For this table we calculated the Poisson's ratio, shear modulus and entropy at 298 K of 9 crystals that contain selenium, using PET-OMAD-S as implemented in UPET 0.3.1.

| crystal | Poisson's ratio | shear modulus (GPa) | entropy at 298 K (J/(K·mol of atoms)) |
|---|---|---|---|
| Sr2TeSe (P4/mmm) | 0.236 | 22.92 | 44.3 |
| Al2Se3 (R-3c) | 0.286 | 39.94 | 30.1 |
| MgSe (R3m) | 0.394 | 10.51 | 34.2 |
| ZnCdSe2 (Cm) | 0.341 | 19.76 | 40.2 |
| TiSiSe (P4/nmm) | 0.227 | 78.42 | 24.9 |
| CaPbSe2 (P4/mmm) | 0.269 | 26.07 | 43.8 |
| Zn2SeO (P-4m2) | 0.355 | 29.20 | 30.8 |
| Tl2Bi2Te3Se (Cm) | 0.288 | 15.93 | 54.9 |
| AlGaCu2Se4 (I-4) | 0.327 | 26.91 | 35.6 |

On the whole, shear modulus and entropy at 298 K move in opposite directions here: a higher shear modulus usually comes with a lower entropy at 298 K. An example that goes the other way: the shear modulus of Sr2TeSe (22.92 GPa) is higher than that of MgSe (10.51 GPa), and still Sr2TeSe has a higher entropy at 298 K, 44.3 J/(K·mol of atoms) compared with 34.2 J/(K·mol of atoms). At the upper end of the shear modulus range is TiSiSe, with 78.42 GPa. At the lower end is MgSe, with 10.51 GPa.